The table gives calculated values for 8 crystals of space group P-62m that contain tin. It shows the lattice parameter a, formation energy and density. We used PET-OMat-S in UPET 0.3.1 for all of them.

```
crystal    a (Å)  formation energy (eV/atom)  density (g/cm³)
LaPtSn    7.7002                      -1.074             10.4
Zr6Sn2B   7.6402                      -0.474              7.0
Hf6Sn2B   7.6173                      -0.365             12.0
Ni6Sn2P   6.4891                      -0.286              8.6
Ti6Sn2B   7.1606                      -0.417              5.8
Zr6SiSnB  7.4800                      -0.531              6.6
LaRhSn    7.5914                      -0.892              8.6
LaPdSn    7.7487                      -0.943              8.3
```

In most cases, a higher formation energy goes with a smaller lattice parameter a. There may be exceptions. Zr6Sn2B and LaRhSn go against this trend. The formation energy of Zr6Sn2B is higher (-0.474 eV/atom against -0.892 eV/atom). But its lattice parameter a is larger (7.6402 Å against 7.5914 Å). We can follow one element down its group: Ti6Sn2B 7.1606 Å, Zr6Sn2B 7.6402 Å, Hf6Sn2B 7.6173 Å. The lattice parameter a does not follow a single direction.